### Table of c-axis phonon-limited resistivity at 300 K and electron–phonon coupling constant for crystals of space group P3m1

Below are c-axis phonon-limited resistivity at 300 K and electron–phonon coupling constant for 15 crystals of space group P3m1. All numbers come from PBEsol calculations run in the unnamed code.

\begin{tabular}{lrr}
\hline
crystal & c-axis phonon-limited resistivity at 300 K (μΩ cm) & electron–phonon coupling λ \\
\hline
ZrNb2WN4 & 165.27 & 1.13 \\
VMo2SiC4 & 357.10 & 0.75 \\
AgPt2Ru & 34.08 & 0.58 \\
Al3CoRh & 22.64 & 0.49 \\
AgRh2Ru & 32.95 & 0.48 \\
HfNbSi & 45.31 & 0.47 \\
InAuPtSn & 22.96 & 0.46 \\
InAgAuSn & 15.54 & 0.45 \\
In3AsN2 & 91.62 & 0.36 \\
InCuAuSn & 10.89 & 0.36 \\
Al2CuPt & 7.10 & 0.31 \\
NbWCN & 25.78 & 0.29 \\
WMoSiGe & 10.92 & 0.22 \\
Al3CuIr & 11.11 & 0.18 \\
Al3NiAg & 7.88 & 0.17 \\
\hline
\end{tabular}

A larger electron–phonon coupling constant tends to come with a higher c-axis phonon-limited resistivity at 300 K in this set. Compare Al3CoRh with In3AsN2. The electron–phonon coupling constant of Al3CoRh is 0.49, that of In3AsN2 0.36, and yet the c-axis phonon-limited resistivity at 300 K of Al3CoRh (22.64 μΩ cm) is lower than that of In3AsN2 (91.62 μΩ cm). Between Al2CuPt (7.10 μΩ cm) and VMo2SiC4 (357.10 μΩ cm) lies the whole spread of c-axis phonon-limited resistivity at 300 K in this table. Splitting the table, the 3 crystals that contain silicon give a mean c-axis phonon-limited resistivity at 300 K of 137.78 μΩ cm, and the remaining ones 37.32 μΩ cm.